Crystals that contain gallium: minimum direct gaps

What follows is a table of minimum direct gaps for 15 crystals that contain gallium, computed with WC in FLEUR. The crystal structures themselves had been relaxed beforehand with a different method, r2SCAN. Unlike the other columns, the mean atomic mass is simply worked out from the formula and is not a computed result. One caution: a calculation of this kind does not show that a crystal can be made. Some of the ones here exist only on paper.

```
crystal       structure  minimum direct gap (eV)  mean atomic mass (u)
GaInN2              R3m                      0.2                  53.1
Y2Ga3N5            Immm                      0.2                  45.7
Ga2In2Te3Se        Fmm2                      0.4                 103.9
Sc2GaN3          I4/mmm                      0.5                  33.6
GaAgSeS      I2_12_12_1                      0.6                  72.2
Zn2GaIn3O8         R-3m                      1.4                  48.1
ScGa2In3N6         C2/m                      1.5                  51.1
YScGaN3            Imm2                      1.5                  40.9
Al2GaInN4            Pm                      1.6                  36.8
Sc2GaIn2N5          R3m                      1.7                  45.9
GaN            wurtzite                      1.8                  41.9
GaN            P4_2/mnm                      1.8                  41.9
YAlGa2N4            I-4                      2.4                  38.9
Ga3B2N5           I-4m2                      2.9                  30.1
LiGaO2         I4_1/amd                      3.7                  27.2
```

On the whole, the mean atomic mass goes down as the minimum direct gap goes up: where the minimum direct gap is larger, the mean atomic mass is mostly lower. An example that does not fit is Sc2GaIn2N5, whose minimum direct gap of 1.7 eV is larger than the 0.5 eV of Sc2GaN3, while its mean atomic mass, at 45.9 u, is higher than the 33.6 u of Sc2GaN3. Likewise, GaAgSeS has a larger minimum direct gap than Y2Ga3N5 (0.6 eV and 0.2 eV), but the mean atomic mass of GaAgSeS is higher than that of Y2Ga3N5, with 72.2 u against 45.7 u.